# Calculated densities of states near the Fermi level of crystals that contain silicon

Calculations with r2SCAN in VASP have given us the densities of states near the Fermi level of 13 crystals that contain silicon, which are set out in the table below. The geometries entering these calculations come from an earlier relaxation with r2SCAN+rVV10. We list the mean atomic mass only for reference, since it follows from the chemical formula and not from the calculations.

| crystal | mean atomic mass (u) | DOS within 0.2 eV of the Fermi level (states/eV per atom) |
|---|---|---|
| SiSn2C (R3m) | 69.4 | 0.410 |
| SiPbC2 (Pmm2) | 64.8 | 0.303 |
| SiGe5C2 (P3m1) | 51.9 | 0.260 |
| HfSi3Ge2C2 (P3m1) | 54.0 | 0.255 |
| ZrSi3Ge2C2 (P3m1) | 43.1 | 0.249 |
| Si4GeC3 (R3m) | 27.6 | 0.199 |
| Si3GeC4 (Pmm2) | 25.6 | 0.159 |
| HfSiC2 (P-6m2) | 57.6 | 0.158 |
| Si3Ge2PbC2 (P3m1) | 57.6 | 0.149 |
| Si4Ge2SnC3 (Imm2) | 41.2 | 0.144 |
| Si4Ge2PbC3 (R3m) | 50.1 | 0.140 |
| Si2C3 (R3m) | 18.4 | 0.121 |
| TiSiC2 (P-6m2) | 25.0 | 0.091 |

The density of states near the Fermi level ranges from 0.091 states/eV per atom for TiSiC2 up to 0.410 states/eV per atom for SiSn2C. The table suggests that a higher density of states near the Fermi level goes, more often than not, with a higher mean atomic mass. This tendency does not hold everywhere. ZrSi3Ge2C2 has a higher density of states near the Fermi level than Si3Ge2PbC2 (0.249 states/eV per atom against 0.149 states/eV per atom), yet its mean atomic mass of 43.1 u is lower than the 57.6 u of Si3Ge2PbC2. Likewise, Si3GeC4 does not follow the pattern when set beside Si4Ge2PbC3. Its density of states near the Fermi level is higher (0.159 states/eV per atom compared with 0.140 states/eV per atom), while its mean atomic mass is lower (25.6 u compared with 50.1 u).

The calculations do not establish that all of these crystals can be made, and some of them are purely hypothetical.